Results for crystals that contain nitrogen: band gaps

We computed the band gaps of 8 crystals that contain nitrogen at the HSE06 level in VASP, and the table gathers the values. Structural relaxation was carried out separately, with PBEsol, ahead of these calculations. We include the mean atomic mass for reference. It is obtained from the formula, not computed.

| crystal | mean atomic mass (u) | band gap (eV) |
|---|---|---|
| Si5SnN8 (I-4) | 27 | 4.76 |
| CaTiN2 (I-42d) | 29 | 3.82 |
| YSc2Al3N6 (C2/m) | 29 | 1.83 |
| YScBN3 (Imm2) | 31 | 1.79 |
| Y2AlN3 (P-3m1) | 41 | 1.44 |
| ScN (rock salt) | 29 | 0.86 |
| ZrN (rock salt) | 53 | 0.00 |
| Ga3AsPN (P3m1) | 55 | 0.00 |

As a rule, though not a strict one, the mean atomic mass decreases as the band gap increases. Compare YScBN3 and ScN. YScBN3 has the larger band gap, 1.79 eV against 0.86 eV, yet the mean atomic mass of YScBN3, at 31 u, is higher than the 29 u of ScN.